## Computed effective electron mass and refractive index of crystals of space group Fmm2

Calculated effective electron mass and refractive index are given here for 9 crystals of space group Fmm2. The method is PBEsol, and the program is VASP.

```
crystal	electron mass (mₑ)	long-wavelength refractive index
Al2In2AsP3	0.31	3.17
Cs2TeI3Cl3	0.40	2.12
Na4Mg2Se3S	0.25	1.96
Cs2TeBr3Cl3	0.49	1.95
Na4Mg2SeS3	0.28	1.90
Cs2SnBr3Cl3	0.43	1.81
ZrSi3O8	0.74	1.48
Si3SnO8	0.88	1.46
HfSi3O8	0.66	1.46
```

The effective electron mass and the refractive index tend to move in opposite directions in this table. The tendency fails for Al2In2AsP3 and Na4Mg2Se3S. The effective electron mass is 0.31 mₑ for Al2In2AsP3 and 0.25 mₑ for Na4Mg2Se3S. The refractive index is 3.17 for Al2In2AsP3 and 1.96 for Na4Mg2Se3S, so that of Al2In2AsP3 is higher.